Table of change in volume per atom, distance to the site's neighbours and maximum gap near the Fermi level for point defects in crystals that contain zinc

The table below lists 8 point defects in crystals that contain zinc with their change in volume per atom, distance to the site's neighbours and maximum gap near the Fermi level, all calculated with vdW-DF-cx in SIESTA 5.4.2.

```
crystal     crystal structure                      defect  change in volume (%)  mean distance to neighbours (Å)  max. gap near the Fermi level (eV)
Mg5ZnSe6                 Cmmm                    8.33% Br                  1.65                            2.881                                0.96
HgZnTe2                 I-42d  Sb-doped, cell of 32 atoms                 -0.33                            2.652                                0.36
Zn3AlInO6                 R3m                    16.7% Cl                 12.86                            2.606                                0.49
Zn4CdSe2S3                R3m  As-doped, cell of 30 atoms                 -0.26                            2.402                                1.06
Zn2SeS                   P3m1                    5.56% Al                  1.63                            2.373                                1.28
ZnCd3S4                 P-43m  Al-doped, cell of 32 atoms                  1.26                            2.320                                1.34
Zn3MoN4                Pmn2_1   O-doped, cell of 32 atoms                  0.35                            2.071                                2.05
MgZn3O4                    Pm                    8.33% Al                  0.28                            1.824                                1.37
```

We see no clear link between the change in volume per atom and the distance to the site's neighbours for these crystals. The largest change in volume per atom in the table belongs to Zn3AlInO6 with 16.7% Cl (12.86 %), and the smallest to Sb-doped HgZnTe2 (-0.33 %).